Calculated values: distance to the site's neighbours and change in volume per atom of point defects in crystals that contain silicon

The following table gives calculated distance to the site's neighbours and change in volume per atom for 11 point defects in crystals that contain silicon. The calculations used r2SCAN as implemented in VASP.

\begin{tabular}{lrrrr}
\hline
crystal & crystal structure & defect & mean distance to neighbours (Å) & change in volume (\%) \\
\hline
SiO2 & C2/c & N-doped, cell of 24 atoms & 1.68 & 1.906 \\
Si2N2O & Cmc2\_1 & Ge-doped, cell of 30 atoms & 1.80 & 1.274 \\
Si3Ge3N8 & C2 & Sb-doped, cell of 28 atoms & 2.08 & 3.594 \\
Si3Pb & P-4m2 & Ga-doped, cell of 32 atoms & 2.41 & -1.935 \\
Si3Ge & P-4m2 & As-doped, cell of 32 atoms & 2.43 & 0.043 \\
Si4GeSn & P3m1 & 12.5\% P & 2.50 & -0.958 \\
CoNi2PtSi4 & Pm & 12.5\% Ga & 2.52 & 1.246 \\
W2MoSi6 & Fmmm & Ge-doped, cell of 27 atoms & 2.64 & 0.672 \\
SiGeSn2 & R3m & 14.3\% Sb & 2.79 & 2.361 \\
CaSi2 & R-3m & Y-doped, cell of 36 atoms & 3.06 & -0.657 \\
SrSi2 & P4\_132 & 12.5\% Ba & 3.34 & 1.378 \\
\hline
\end{tabular}

In these crystals, the change in volume per atom and the distance to the site's neighbours do not appear to be related in any clear way. Sb-doped Si3Ge3N8 shows the largest change in volume per atom in the table (3.594 %), while Ga-doped Si3Pb shows the smallest change in volume per atom (−1.935 %).